A table of maximum gap near the Fermi level and defect formation energy for point defects in crystals that contain nitrogen

All the values in the table below come from calculations, not measurements: PBE in Quantum ESPRESSO was used to work out the maximum gap near the Fermi level and defect formation energy of 10 point defects in crystals that contain nitrogen.

| crystal | crystal structure | defect | max. gap near the Fermi level (eV) | defect formation energy (eV) |
|---|---|---|---|---|
| Si5GeN8 | Pm | N vacancy (site 2 of 8), cell of 27 atoms | 1.1 | 4.961 |
| Sc2AlGaN4 | R3m | N vacancy (next to 6 Sc), cell of 31 atoms | 0.5 | 4.058 |
| AlN | wurtzite | Li interstitial, cell of 37 atoms | 4.0 | 4.003 |
| Ga2InN3 | P3m1 | N vacancy (site 3 of 6), cell of 35 atoms | 0.7 | 2.530 |
| Al2GaN3 | Cm | H interstitial, cell of 25 atoms | 2.4 | 3.345 |
| Sc3AlN4 | C2/m | Al-on-Sc antisite (site 1 of 2), cell of 32 atoms | 0.5 | 1.780 |
| ScInN2 | R-3m | Sc-on-In antisite, cell of 32 atoms | 1.1 | -4.215 |
| Sc3In2N5 | R-3m | In vacancy, cell of 29 atoms | 1.6 | 4.471 |
| ScGaN2 | Cm | H interstitial, +1% biaxial strain in the (11-20) plane, cell of 33 atoms | 1.9 | 1.290 |
| Si2GeN4 | R3m | Si-on-Ge antisite (6-fold site), cell of 28 atoms | 2.9 | -2.804 |

Of the crystals in the table, the N vacancy in Si5GeN8 has the highest defect formation energy, at 4.961 eV, and the Sc-on-In antisite in ScInN2 has the lowest, at -4.215 eV. If you compare the maximum gap near the Fermi level with the defect formation energy, you will not find any clear pattern here.

Each defect is neutral, and its energy is given for atoms exchanged with the pure elements.